Crystals of space group R3m and their minimum direct gaps

The numbers below are calculated, not measured. They give minimum direct gaps for 14 crystals of space group R3m, from HSE06 runs in VASP. The structures were relaxed with r2SCAN before these calculations. The mean atomic mass follows from the formula alone. The calculations don't give it.

| crystal | minimum direct gap (eV) | mean atomic mass (u) |
|---|---|---|
| AlGa3TlAs5 | 0.28 | 82 |
| Ca2AuN | 1.21 | 73 |
| AlBP2 | 2.37 | 25 |
| Al4Sb3As | 1.14 | 69 |
| ZnIn4P4S | 1.38 | 68 |
| AlCdAsSe | 1.96 | 73 |
| Zn4CdSe2S3 | 2.38 | 63 |
| AlBAs2 | 1.36 | 47 |
| In4As3P | 0.58 | 89 |
| Si3Ge | 1.84 | 39 |
| Si3Sn | 0.96 | 51 |
| AlSiP | 2.61 | 29 |
| AlBN2 | 5.40 | 16 |
| InAlN2 | 1.94 | 42 |

The minimum direct gap ranges from 0.28 eV for AlGa3TlAs5 to 5.40 eV for AlBN2. Minimum direct gap and mean atomic mass tend to go opposite ways. Where the minimum direct gap is larger, the mean atomic mass is usually lower.

Compare AlCdAsSe with Si3Sn. AlCdAsSe has a larger minimum direct gap (1.96 eV against 0.96 eV). Its mean atomic mass, though, is higher: 73 u against 51 u. I split the table. The 3 crystals that contain boron average 3.04 eV in minimum direct gap. The remaining ones average 1.48 eV. For Zn4CdSe2S3 the minimum direct gap is 2.38 eV, for AlBP2 it is 2.37 eV, so nearly the same. The mean atomic mass is 63 u for Zn4CdSe2S3 but 25 u for AlBP2. Look at AlBN2 5.40 eV, AlBP2 2.37 eV, AlBAs2 1.36 eV. One element goes down its group, and the minimum direct gap goes down every time.